**Poisson's ratio, bulk modulus and transverse speed of sound of crystals of space group P31m**

Let's look at 9 crystals of space group P31m. We use UPET with PET-OMAD-S to calculate their Poisson's ratio, bulk modulus and transverse speed of sound, and the table sums them up.

```
crystal      Poisson's ratio  bulk modulus (GPa)  transverse speed of sound (km/s)
Sc5AlN6               0.3030                 164                              4.49
In6Sb3As2P            0.3112                  47                              1.91
AlGa2Ag3S6            0.3551                  82                              2.26
Sr3Zn6Sb5As           0.3513                  48                              1.66
Al6PN5                0.2666                 167                              5.45
NbV5C3                0.3212                 211                              3.67
GaIn5N6               0.3157                 137                              2.90
In6PN5                0.3270                 115                              2.64
Ga6PN5                0.2583                 155                              3.96
```

If we scan the Poisson's ratio column, AlGa2Ag3S6 comes out on top and Ga6PN5 ends up at the bottom. Transverse speed of sound and Poisson's ratio tend to pull in opposite directions here: a higher transverse speed of sound usually comes with a lower Poisson's ratio. Compare NbV5C3 with In6Sb3As2P. With 3.67 km/s against 1.91 km/s, NbV5C3 has the higher transverse speed of sound, yet its Poisson's ratio of 0.3212 comes out higher than the 0.3112 we find for In6Sb3As2P. Al6PN5 0.2666, Ga6PN5 0.2583, In6PN5 0.3270: we swap one element down its group, but the Poisson's ratio doesn't move in one direction all the way. We get a mean Poisson's ratio of 0.2941 for the 5 crystals that contain nitrogen and 0.3347 for all the others.